# Mean nearest-neighbour distance, density of states near the Fermi level, surface energy and maximum atomic spin moment in films that contain nickel

We use VASP to calculate, with PBEsol, the mean nearest-neighbour distance, density of states near the Fermi level, surface energy and maximum atomic spin moment of 10 films that contain nickel. The table collects the results.

| crystal | crystal structure | film | mean nearest-neighbour distance (Å) | DOS within 0.2 eV of the Fermi level (states/eV per atom) | surface energy (J/m²) | max. spin moment of an atom (μB) |
|---|---|---|---|---|---|---|
| Mn2CoNiP2(100) | Pmn2_1 | 3.4 Å | 2.26 | 0.7 | 2.2 | 3.096 |
| Fe2NiSi(110) | F-43m | 3.9 Å | 2.36 | 0.8 | 2.2 | 2.785 |
| FeCoNi(010) | Imm2 | 3.5 Å | 2.38 | 1.5 | 2.8 | 2.794 |
| Fe3Ni(110) | Fm-3m | 7.9 Å | 2.39 | 1.1 | 2.5 | 2.809 |
| Ni4Pt(100) | C2/m | 3.6 Å | 2.40 | 2.0 | 2.3 | 0.799 |
| NiCu(001) | C2/m | 3.8 Å | 2.42 | 1.8 | 2.1 | 0.267 |
| MnNi(110) | CsCl type | 12.2 Å | 2.44 | 0.6 | 2.0 | 3.677 |
| Ni2Pd(100) | Immm | 5.2 Å | 2.45 | 2.0 | 2.3 | 0.821 |
| NiPt(11-20) | R-3m | 8.0 Å | 2.52 | 1.7 | 2.4 | 0.896 |
| NiPd(110) | P4/mmm | 11.3 Å | 2.55 | 1.6 | 2.1 | 0.872 |

The density of states near the Fermi level and the maximum atomic spin moment mostly move in opposite directions in this table. Compare Ni2Pd(100) and NiCu(001). The density of states near the Fermi level of Ni2Pd(100) is higher, 2.0 states/eV per atom against 1.8 states/eV per atom, but its maximum atomic spin moment is larger: 0.821 μB against 0.267 μB. The maximum atomic spin moment ranges from 0.267 μB for NiCu(001) to 3.677 μB for MnNi(110). If we take the 3 crystals that contain iron, their maximum atomic spin moment averages 2.796 μB. The rest average 1.490 μB.